We calculate volume per atom and density for 9 crystals that contain arsenic with PBE+D3(BJ), using VASP, and list them below. The atomic mass column needs no calculation. Each value derives from the formula.

```
crystal  structure  volume per atom (Å³)  mean atomic mass (u)  density (g/cm³)
Rb2As       P4/mmm                  46.1                  82.0             2.95
RbAs8        P-3m1                  35.3                  76.1             3.58
GaAs          Amm2                  31.0                  72.3             3.87
Ca3AsP       Pm-3m                  29.2                  45.2             2.57
In3As       P4/mmm                  24.4                 104.8             7.14
ScAs     rock salt                  19.8                  59.9             5.02
TiAs        P4/mmm                  18.5                  61.4             5.51
LaRuAsO     P4/nmm                  17.7                  82.7             7.74
BAs         P4/mmm                  12.6                  42.9             5.66
```

As a rule, where the density is higher, the volume per atom is smaller. Not every pair follows the rule. The density of RbAs8 is higher than that of Ca3AsP, 3.58 g/cm³ against 2.57 g/cm³, yet its volume per atom, 35.3 Å³, is larger than that of Ca3AsP, 29.2 Å³. Although its atoms take up more room, RbAs8 is the denser crystal. The reason is mass: the mean atomic mass of RbAs8 is 76.1 u, while that of Ca3AsP is 45.2 u. Since density equals mean atomic mass divided by volume per atom, this outweighs the larger volume. The density ranges from 2.57 g/cm³ for Ca3AsP to 7.74 g/cm³ for LaRuAsO.